**Density and volume per atom, crystals of space group P4/mmm**

12 crystals of space group P4/mmm. Columns: density and volume per atom. Values calculated with r2SCAN, run in VASP. The mean atomic mass column comes from the formula, not from the calculations.

```
crystal,density (g/cm³),volume per atom (Å³),mean atomic mass (u)
HfTi3Nb2N6,7.9,10.3,49.33
Nb2MoN3,8.5,10.6,53.96
RuPb2,11.8,24.3,171.82
CuPtS2,8.8,15.2,80.69
Cu3Pd,9.9,12.4,74.26
TiNbRu2,9.4,15.1,85.73
Pt6PbSb,18.4,16.9,187.43
W2MoO9,6.1,13.8,50.64
Al2SbP,4.3,20.0,51.67
La2AlFeO6,6.6,11.4,45.66
Al5PtW2,9.7,15.0,87.21
In3Ag,8.1,23.2,113.08
```

Range of volume per atom: from 10.3 Å³ for HfTi3Nb2N6 to 24.3 Å³ for RuPb2. Where the volume per atom is larger, the mean atomic mass is mostly higher too. Al2SbP and Al5PtW2 go against the trend. Volume per atom: 20.0 Å³ and 15.0 Å³. Mean atomic mass: 51.67 u and 87.21 u, so the mean atomic mass of Al2SbP is lower. Crystals that contain niobium: 3, mean volume per atom 12.0 Å³. All others: mean 16.9 Å³.